The table lists the maximum zone-centre phonon frequency without LO shift, longitudinal speed of sound, bulk modulus and refractive index of 6 crystals of space group Imm2. All values were calculated with PBEsol in the unnamed code.

```
crystal     max. phonon at Γ, no LO shift (cm⁻¹)  longitudinal speed of sound (km/s)  bulk modulus (GPa)  long-wavelength refractive index
Mg2Zn2CdS5                                390.60                                5.26                  66                              2.29
SrHf2PbO6                                 797.00                                5.47                 165                              2.33
Al5As4P                                   419.84                                6.11                  75                              3.04
LuYAl2O6                                  755.18                                6.99                 200                              2.06
Al3AsP2                                   431.41                                7.02                  82                              2.95
ZnSiO3                                    876.62                                7.91                 213                              2.03
```

Crystals with a higher bulk modulus mostly have a higher maximum zone-centre phonon frequency without LO shift as well. Compare LuYAl2O6 with SrHf2PbO6. LuYAl2O6 has the higher bulk modulus of the two, 200 GPa against 165 GPa. Its maximum zone-centre phonon frequency without LO shift is still lower, 755.18 cm⁻¹ against 797.00 cm⁻¹. This pair is an exception. The 3 crystals that contain oxygen have a mean maximum zone-centre phonon frequency without LO shift of 809.60 cm⁻¹. The others have a mean of 413.95 cm⁻¹.